The table lists 10 crystals that contain cadmium with their Young's modulus, transverse speed of sound and formation energy. All values were calculated with PBE in VASP 6.6.1.

```
crystal     structure  Young's modulus (GPa)  transverse speed of sound (km/s)  formation energy (eV/atom)
Cd3HgSe2S2         Cm                     42                             1.653                     -0.5068
Ba3CdO4         Pm-3m                     92                             2.440                     -2.0053
Cd2TeSe        P4/mmm                     60                             1.836                     -0.3456
Zn2CdHgS4          Cm                     59                             2.083                     -0.5543
Zn3CdS4         P-43m                     74                             2.584                     -0.7463
ZnCdSe2         P-4m2                     53                             1.948                     -0.6512
Cd3PbSe4        Pm-3m                     67                             1.916                     -0.4651
BaCd2Sb2        P-3m1                     43                             1.664                     -0.5472
ZnCdHgTe3          Cm                     41                             1.589                     -0.3535
Na2CdGe         F-43m                     35                             1.767                     -0.0981
```

At the top of the range in formation energy is Na2CdGe, with -0.0981 eV/atom. At the bottom is Ba3CdO4, with -2.0053 eV/atom. As a tendency, the transverse speed of sound is lower in crystals whose formation energy is higher. Cd2TeSe and Cd3HgSe2S2 go against this. Cd2TeSe has a higher formation energy (-0.3456 eV/atom against -0.5068 eV/atom), yet its transverse speed of sound is higher (1.836 km/s against 1.653 km/s). Cd3PbSe4 and BaCd2Sb2 form one more exception. The formation energy is higher for Cd3PbSe4 (-0.4651 eV/atom) than for BaCd2Sb2 (-0.5472 eV/atom). The transverse speed of sound, however, is higher for Cd3PbSe4. It is 1.916 km/s, compared with 1.664 km/s for BaCd2Sb2.